# Table of density of states near the Fermi level and work function: films with (001) faces

Each row below is one of 18 films with (001) faces, with its density of states near the Fermi level and work function as calculated by CP2K using PBE. Before these calculations, the crystal structures had been relaxed with PBEsol.

```
crystal          crystal structure                     film  DOS within 0.2 eV of the Fermi level (states/eV per atom)  work function (eV)
YSb(001)                 rock salt                   12.2 Å                                                       0.14               4.247
TiSi2(001)                    Cmcm                   10.7 Å                                                       0.31               4.573
NiSi(001)                     Pmmn                    4.7 Å                                                       0.36               4.509
PtBi2(001)                    Pa-3                   10.1 Å                                                       0.42               4.139
RuO2(001)                   rutile                   10.8 Å                                                       0.43               4.358
TiAl2(001)                I4_1/amd                   18.1 Å                                                       0.43               4.431
CoNiSiGe(001)               P2_1/m                   17.5 Å                                                       0.44               4.433
ScS(001)                 rock salt                   15.4 Å                                                       0.46               2.951
PdGe(001)                     Pnma                    6.2 Å                                                       0.46               4.074
Ta2WSi6(001)                  C222                   19.6 Å                                                       0.49               4.114
AlPt(001)                    P2_13                    4.9 Å                                                       0.53               4.787
TaW2(001)                     Fmmm                   20.2 Å                                                       0.54               4.907
Co2Ni3As10(001)                  –   9 Å, Co at the surface                                                       0.55               4.466
LuScS2(001)                      –  11 Å, Sc at the surface                                                       0.61               2.821
Zr2N(001)                   rutile                    8.2 Å                                                       0.84               3.046
Nb2W(001)                     Fmmm                   20.6 Å                                                       0.86               4.489
TiAlCo(001)                      –   8 Å, Ti at the surface                                                       0.93               3.596
Ni2CuRu2(001)                 C2/m                    5.4 Å                                                       2.21               5.008
```

For these crystals, work function and density of states near the Fermi level vary largely independently of each other. The density of states near the Fermi level spans from 0.14 states/eV per atom for YSb(001) up to 2.21 states/eV per atom for Ni2CuRu2(001).